Poisson's ratio, Debye temperature and volume per atom computed for crystals of four elements

Below are Poisson's ratio, Debye temperature and volume per atom of 11 crystals of four elements. All values were calculated with PET-OMat-S using UPET. Some of these crystals exist only on paper, and calculations of this kind do not show which of them can be made.

```
crystal       structure  Poisson's ratio  elastic Debye temperature (K)  volume per atom (Å³)
K2ZrMoO6         P4/mmm           0.2289                         632.31                 13.62
Al2GaIn2N5          R3m           0.2644                         554.74                 12.95
Ta2WCN2              Pm           0.2786                         497.07                 11.47
HfZnFe2O6            R3           0.3255                         471.51                 11.18
Mg2WGeO6             R3           0.3242                         440.29                 11.61
GdErV2O8          I-4m2           0.3320                         407.07                 13.84
Co2AuPdGe4           Pm           0.3490                         283.33                 15.46
AlTlAsP            Pmm2           0.2794                         261.46                 25.72
Cd4P6ICl             C2           0.2671                         248.84                 24.12
SrZrZn4Sb4         P2/m           0.3779                         168.94                 25.53
Rb2Sn4Br5Cl5         Cm           0.2612                         101.63                 33.95
```

Of all entries, Rb2Sn4Br5Cl5 reaches the largest volume per atom (33.95 Å³), while HfZnFe2O6 has the smallest (11.18 Å³). The Debye temperature and the volume per atom tend to move in opposite directions across the table. Compare K2ZrMoO6 with HfZnFe2O6: Debye temperature 632.31 K and 471.51 K, volume per atom 13.62 Å³ and 11.18 Å³. Here the higher Debye temperature comes with the larger volume per atom. For the remaining entries the mean volume per atom is 21.31 Å³, against 12.56 Å³ for the 4 that contain oxygen.